Crystals that contain lithium: computed band gap and effective hole mass

The table lists 10 crystals that contain lithium. For each, the band gap and effective hole mass come from PBE calculations run in SIESTA 5.4.2. The geometries come from a prior relaxation with PBEsol.

| crystal | structure | band gap (eV) | hole mass (mₑ) |
|---|---|---|---|
| LiNbBi2O6 | Pm | 2.52 | 2.39 |
| Li7TaO6 | R3 | 4.47 | 1.15 |
| LiAg3O2 | Ibam | 0.84 | 0.51 |
| CsLiTaNbO6 | R3m | 2.73 | 1.66 |
| LiTaNbHO6 | R3 | 2.84 | 1.66 |
| LiScAs2O7 | C2 | 3.59 | 3.44 |
| Li2TiZnH8 | P-1 | 1.27 | 1.29 |
| LiScSe2 | P-6m2 | 0.66 | 0.59 |
| LiAlO2 | P4_12_12 | 4.73 | 2.46 |
| LiHf2SbO6 | I-42m | 1.79 | 1.43 |

Of the crystals in the table, LiAlO2 has the largest band gap, 4.73 eV, and LiScSe2 the smallest band gap, 0.66 eV. In most cases, the crystal with the larger effective hole mass also has the larger band gap. Not every pair follows the tendency. LiNbBi2O6 has a larger effective hole mass than Li7TaO6 (2.39 mₑ against 1.15 mₑ), yet its band gap of 2.52 eV is smaller than the 4.47 eV of Li7TaO6.